Worked example: formation energies for crystals of space group F-43m

This exercise uses calculated data for 8 crystals of space group F-43m. The table gives formation energies, obtained with PBEsol in VASP 6.6.1. The mean atomic mass is not a calculated result. It follows directly from the chemical formula.

| crystal | formation energy (eV/atom) | mean atomic mass (u) |
|---|---|---|
| Ag2HgSn | 0.097 | 134 |
| Ag2HgGe | 0.181 | 122 |
| ScTiCo4 | -0.346 | 55 |
| Nb4GaSe8 | -0.845 | 83 |
| Ag2HgSi | 0.288 | 111 |
| Li2HgBi | -0.278 | 106 |
| AlGaFe4O8 | -1.628 | 32 |
| Na2AgSn | -0.136 | 68 |

The highest formation energy in the table belongs to Ag2HgSi, at 0.288 eV/atom. The lowest belongs to AlGaFe4O8, at -1.628 eV/atom. The mean atomic mass and the formation energy go roughly hand in hand here. A higher mean atomic mass generally comes with a higher formation energy. Ag2HgSn and Ag2HgSi run against this tendency. Although Ag2HgSn has the higher mean atomic mass (134 u, compared with 111 u for Ag2HgSi), its formation energy of 0.097 eV/atom is lower than the 0.288 eV/atom of Ag2HgSi.